### Table of surface energy and mean nearest-neighbour distance for films that contain tin

The table lists the surface energy and mean nearest-neighbour distance of 21 films that contain tin. All values come from calculations with MACE-MPA-0 in MACE.

```
crystal          crystal structure    film  surface energy (J/m²)  mean nearest-neighbour distance (Å)
GeSnO4(100)                 Pmn2_1   9.2 Å                   1.48                                 1.91
Li2SnN2(10-11)               P-3m1   7.5 Å                   0.91                                 1.97
SnO2(010)                     Pbca   4.8 Å                   0.97                                 2.00
HfSnO4(010)                 P2_1/m   3.4 Å                   0.76                                 2.00
SnGeSiC(11-20)                P3m1   7.4 Å                   0.92                                 2.05
Ca2SnO4(010)                  Pbam   4.8 Å                   1.29                                 2.13
Cd2SnO4(010)                  Pbam  15.2 Å                   0.83                                 2.14
GeSn2C(11-20)                  R3m   3.9 Å                   0.60                                 2.26
SnP(11-20)                   P-3m1   8.3 Å                   0.39                                 2.40
Si6SnPb(11-20)                 R3m   4.1 Å                   0.57                                 2.44
Ni3Sn4(110)                   C2/m  11.6 Å                   1.00                                 2.59
Ni2AuSn(001)                  Cmcm   4.3 Å                   0.95                                 2.60
CuAuSn2(010)                  Imm2  10.7 Å                   0.76                                 2.68
RhSn(001)                    P2_13  10.2 Å                   0.92                                 2.68
CsKSnCl6(110)                F-43m  11.1 Å                   0.07                                 2.70
AlAuSn2(11-20)               P-3m1   9.0 Å                   0.50                                 2.77
AuPdSn8(010)                  C222  17.6 Å                   0.35                                 2.82
CdSnTe2(11-20)                R-3m   4.5 Å                   0.09                                 2.89
Sn3Te2Se(10-10)              P-3m1   3.8 Å                   0.33                                 2.90
GeSnTe2(110)                P4/mmm   9.1 Å                   0.21                                 3.01
SnBi(001)                     Cmce  13.0 Å                   0.25                                 3.13
```

GeSnO4(100) shows the highest surface energy in the table, at 1.48 J/m², while CsKSnCl6(110) shows the lowest surface energy, at 0.07 J/m². As a rule, the mean nearest-neighbour distance is smaller where the surface energy is higher, with some exceptions. Ni3Sn4(110) runs against this trend. Its surface energy is higher than that of HfSnO4(010) (1.00 J/m² against 0.76 J/m²), yet its mean nearest-neighbour distance is larger (2.59 Å against 2.00 Å). The 3 crystals that contain tellurium have a mean surface energy of 0.21 J/m², the others a mean of 0.75 J/m².